The table lists density, maximum atomic spin moment and mean nearest-neighbour distance for 6 crystals that contain iron, calculated at the WC level with SIESTA.

| crystal | structure | density (g/cm³) | max. spin moment of an atom (μB) | mean nearest-neighbour distance (Å) |
|---|---|---|---|---|
| FePb | P2_13 | 11.52 | 2.54 | 2.768 |
| FeCoNiPd | Pmmm | 9.80 | 2.86 | 2.534 |
| Mn2Fe3Ni | P4/mmm | 8.53 | 2.38 | 2.412 |
| Fe3Ni2 | R-3m | 8.49 | 2.73 | 2.407 |
| TaFeGePbO6 | F-43m | 8.21 | 4.05 | 2.138 |
| TiFe2BiO6 | R3 | 6.65 | 3.80 | 1.985 |

The densities span 6.65 g/cm³ (TiFe2BiO6) to 11.52 g/cm³ (FePb). Ranking the table by mean nearest-neighbour distance gives the same sequence as ranking it by density, with no exception.